Calculated values of the density of states at the Fermi level and formation energy are reported for 10 crystals that contain oxygen. SIESTA 5.4.2 was used throughout, with PBEsol as the method. The mean atomic mass is included for reference and is derived from the chemical formula rather than from the calculations.

| crystal | DOS at the Fermi level (states/eV per atom) | formation energy (eV/atom) | mean atomic mass (u) |
|---|---|---|---|
| Ca2HfVO6 (P4/mmm) | 0.3 | -3.14 | 41 |
| La2TiCoO6 (Fm-3m) | 0.2 | -2.99 | 48 |
| Lu2TiCoO6 (Fm-3m) | 0.2 | -2.65 | 55 |
| ZrNbSn2O6 (P4/mmm) | 0.4 | -2.24 | 52 |
| ZrNbGe2O6 (P4/mmm) | 0.4 | -2.02 | 43 |
| WMoO5 (I4mm) | 0.4 | -1.94 | 51 |
| HfRu2PbO6 (P4/mmm) | 0.6 | -1.35 | 68 |
| NbRu2PbO6 (P4/mmm) | 0.8 | -1.01 | 60 |
| BiO2 (fluorite) | 0.7 | -0.96 | 80 |
| Fe3NiO (Pm-3m) | 0.9 | -0.23 | 48 |

In most cases, the formation energy is higher where the density of states at the Fermi level is higher. A deviation is observed for Ca2HfVO6 compared with Lu2TiCoO6. Its density of states at the Fermi level is higher (0.3 states/eV per atom against 0.2 states/eV per atom), but its formation energy (-3.14 eV/atom) is lower than that of Lu2TiCoO6 (-2.65 eV/atom).